### Films that contain scandium compared by mean nearest-neighbour distance and surface energy

Below are 10 films that contain scandium with their mean nearest-neighbour distance and surface energy, all computed at the PET-OMat-S level using UPET.

| crystal | crystal structure | film | mean nearest-neighbour distance (Å) | surface energy (J/m²) |
|---|---|---|---|---|
| YSc(11-20) | WC type | 5.2 Å | 3.2208 | 0.996 |
| ScAg2(001) | I4/mmm | 17.9 Å | 2.9266 | 1.197 |
| ScCuSe2(110) | I-42d | 4.0 Å | 2.4519 | 0.215 |
| ScCoTe(110) | half-Heusler | 4.2 Å | 2.3541 | 1.039 |
| ScNi2Si2(100) | I4/mmm | 5.7 Å | 2.3414 | 1.803 |
| ScIn3C3(11-20) | P-6m2 | 3.8 Å | 2.2113 | 0.368 |
| YSc3In2N6(100) | C2/m | 4.9 Å | 2.1945 | 2.072 |
| Sc5InN6(100) | C2/m | 14.3 Å | 2.1808 | 2.561 |
| ScNbC2(11-20) | R-3m | 8.0 Å | 2.1724 | 2.810 |
| Sc3Ga2N5(001) | C2/m | 19.7 Å | 2.0848 | 1.696 |

- Across the table, mean nearest-neighbour distance and surface energy mostly move in opposite directions, a larger mean nearest-neighbour distance usually meaning a lower surface energy.
- Despite a mean nearest-neighbour distance of 2.9266 Å, larger than the 2.2113 Å of ScIn3C3(11-20), ScAg2(001) has a surface energy of 1.197 J/m², which is higher than the 0.368 J/m² of ScIn3C3(11-20).
- In this set, the surface energy is highest for ScNbC2(11-20) (2.810 J/m²) and lowest for ScCuSe2(110) (0.215 J/m²).